Computed minimum direct gap and ionisation energy of films that contain cadmium

The table lists minimum direct gap and ionisation energy for 9 films that contain cadmium, calculated at the PBEsol level with SIESTA 5.4.2. The underlying crystal structures were obtained by relaxation with r2SCAN.

```
crystal	crystal structure	film	minimum direct gap (eV)	ionisation energy (eV)
CdHgTeS(11-20)	R3m	4.4 Å	1.995	5.5
Cd4Te2SeS(11-20)	R3m	4.4 Å	2.228	5.7
Zn2CdHg2Te5(010)	Imm2	4.5 Å	1.908	5.1
Cd5TeSe2S2(100)	I-4m2	4.3 Å	1.744	5.5
Cd3TeSe2(110)	Cmc2_1	4.3 Å	2.430	5.9
CdBiS2Br(100)	C2/m	6.6 Å	0.822	4.9
HgCdTe2(110)	Pmc2_1	4.0 Å	1.574	5.2
Cd5SeS4(11-20)	R3m	8.3 Å	1.769	6.0
Cs4CdAsP(11-20)	R3m	15.5 Å	0.556	1.8
```

Where the minimum direct gap is larger, the ionisation energy is usually higher too. One departure: CdHgTeS(11-20) exceeds Cd5SeS4(11-20) in minimum direct gap (1.995 eV against 1.769 eV), while its ionisation energy of 5.5 eV is lower than the 6.0 eV of Cd5SeS4(11-20). Zn2CdHg2Te5(010) likewise departs from the trend relative to Cd5TeSe2S2(100), combining a larger minimum direct gap (1.908 eV vs. 1.744 eV) with a lower ionisation energy (5.1 eV vs. 5.5 eV). The 4 crystals that contain selenium have a mean ionisation energy of 5.8 eV, against 4.5 eV for the rest.